We calculated the maximum shift of a host atom and outward shift of the neighbours of 11 point defects in crystals that contain gallium. The calculations used PET-OMat-S and were run in UPET.

| crystal | crystal structure | defect | max. shift of a host atom (Å) | mean outward shift of neighbours (Å) |
|---|---|---|---|---|
| AlGa3In2Sb6 | P3m1 | In vacancy (site 1 of 2), cell of 35 atoms | 0.484 | −0.4 |
| Ga2InSb3 | Imm2 | Ga-on-Sb antisite (next to 2 Ga and 2 In), cell of 30 atoms | 0.264 | −0.2 |
| GaIn3AsP3 | R3m | P vacancy (next to 4 In), cell of 31 atoms | 0.265 | −0.1 |
| ScAl2GaO6 | R3 | Al-on-Ga antisite, cell of 40 atoms | 0.076 | −0.1 |
| AlGaIn2P4 | Pmm2 | P vacancy (next to 2 Ga and 2 In), cell of 31 atoms | 0.467 | 0.0 |
| GaInAsP | Cm | As-on-In antisite (next to 3 As and 1 P), cell of 24 atoms | 0.045 | 0.0 |
| GaIn2SbAs2 | P-3m1 | Sb vacancy, −0.8% biaxial strain in the (0001) plane, cell of 23 atoms | 0.566 | 0.1 |
| Ga2InN3 | I-4m2 | In vacancy, cell of 29 atoms | 0.120 | 0.1 |
| Ga2In3Sb2As3 | R3m | In-on-Ga antisite (next to 1 As and 3 Sb), cell of 30 atoms | 0.136 | 0.1 |
| Ga2O3 | C2/m | Ga vacancy (6-fold site), cell of 29 atoms | 0.386 | 0.2 |
| Al4Ga2P3N3 | P3m1 | Ga vacancy (3-fold site), cell of 47 atoms | 0.327 | 0.3 |

The data give no clear trend between the outward shift of the neighbours and the maximum shift of a host atom. The maximum shift of a host atom is largest for the Sb vacancy in GaIn2SbAs2 (0.566 Å) and smallest for the As-on-In antisite in GaInAsP (0.045 Å).